Mean nearest-neighbour distance and lattice parameter b of crystals of space group Cm

Below are the mean nearest-neighbour distance and lattice parameter b of 11 crystals of space group Cm. All values were calculated with PW91 using VASP.

| crystal | mean nearest-neighbour distance (Å) | b (Å) |
|---|---|---|
| SiGe3Sn4 | 2.5990 | 4.354 |
| In2AsP | 2.6063 | 4.292 |
| SiSn | 2.5192 | 4.285 |
| Si3Ge3Pb2 | 2.4978 | 4.194 |
| Ga4Sb2AsP | 2.4975 | 4.188 |
| Si3GeSn2 | 2.4843 | 4.181 |
| Si3Ge3Sn2 | 2.4747 | 4.149 |
| Si5GeSn2 | 2.4561 | 4.082 |
| Ge3TeSeS | 2.6235 | 4.019 |
| SiGe | 2.4021 | 3.973 |
| Hf2Ti2ZnAu | 2.8333 | 3.156 |

Across these crystals, the lattice parameter b does not follow the mean nearest-neighbour distance in any obvious direction. Hf2Ti2ZnAu comes out on top for mean nearest-neighbour distance with 2.8333 Å, while SiGe sits at the bottom with 2.4021 Å.